Computed minimum optical phonon frequency and maximum zone-centre phonon frequency without LO shift for a set of crystals of space group P3m1

We start with 9 crystals of space group P3m1. Their minimum optical phonon frequency and maximum zone-centre phonon frequency without LO shift were calculated with GFN1-xTB in tblite, and the table shows the results. The mean atomic mass, by contrast, is not a result of the calculations. It can be found from the formula.

| crystal | min. optical phonon at Γ (cm⁻¹) | max. phonon at Γ, no LO shift (cm⁻¹) | mean atomic mass (u) |
|---|---|---|---|
| AlIn2BAs4 | -36 | 601.0 | 70.9 |
| HfTi5CN5 | 73 | 580.2 | 41.7 |
| SiC | 184 | 829.9 | 20.0 |
| GaB5PN5 | 109 | 1111.8 | 18.7 |
| Si3Ge13 | 28 | 320.4 | 64.3 |
| Ge5Sn3 | 20 | 236.8 | 89.9 |
| In3BN4 | -324 | 1009.0 | 51.4 |
| Al2GaIn3P6 | 34 | 389.6 | 54.5 |
| Ga5SbAs6 | -29 | 230.4 | 76.7 |

As a rule, though not without exceptions, the crystals whose maximum zone-centre phonon frequency without LO shift is higher have a lower mean atomic mass. One exception is worth pointing out: AlIn2BAs4 has a higher maximum zone-centre phonon frequency without LO shift than Al2GaIn3P6 (601.0 cm⁻¹ against 389.6 cm⁻¹), but its mean atomic mass is higher, 70.9 u compared with 54.5 u. Of all the crystals in the table, GaB5PN5 has the highest maximum zone-centre phonon frequency without LO shift, at 1111.8 cm⁻¹, and Ga5SbAs6 the lowest maximum zone-centre phonon frequency without LO shift, at 230.4 cm⁻¹. When reading the phonon table, keep in mind that negative frequencies are really imaginary ones, listed with a minus sign. Their presence tells us that the structure, as given here, is not stable.